### Crystals of four elements compared by bulk modulus, shear modulus and volume per atom

The table below lists the bulk modulus, shear modulus and volume per atom of 11 crystals of four elements, all calculated with MACE-MPA-0+D3(BJ) in MACE 0.3.16.

```
crystal             bulk modulus (GPa)  shear modulus (GPa)  volume per atom (Å³)
CaZrAl2O6 (P4/mmm)               200.3                  138                  9.78
Zn2Al3GaO8 (R-3m)                195.8                   93                  9.84
ScTa2InO8 (P2)                   170.9                   68                 12.03
La4ScIn3O12 (P-1)                153.4                   65                 13.92
SrCaOsH6 (F-43m)                  62.8                   41                 11.18
CaAl2Ga2O7 (P-1)                 104.7                   40                 13.14
Zn2Sn2AsP3 (C2)                   77.1                   32                 23.20
BiSb3Te4Se2 (Pm)                  33.8                   18                 30.48
SrSc2B2O7 (R32)                   73.0                   18                 16.69
MgAg2GeS4 (Aem2)                  58.6                   13                 22.03
Mg2Cd4Te5Se (Cm)                  38.9                   11                 33.38
```

Looking down the shear modulus column, the largest value belongs to CaZrAl2O6 (138 GPa) and the smallest to Mg2Cd4Te5Se (11 GPa). A higher bulk modulus mostly goes with a higher shear modulus here, although the trend is not strict.

Not every crystal fits, though. Zn2Sn2AsP3 has a higher bulk modulus than SrCaOsH6 (77.1 GPa against 62.8 GPa), yet a lower shear modulus (32 GPa against 41 GPa). The mean shear modulus is 90 GPa among the 3 crystals that contain aluminium, compared with 33 GPa among the rest.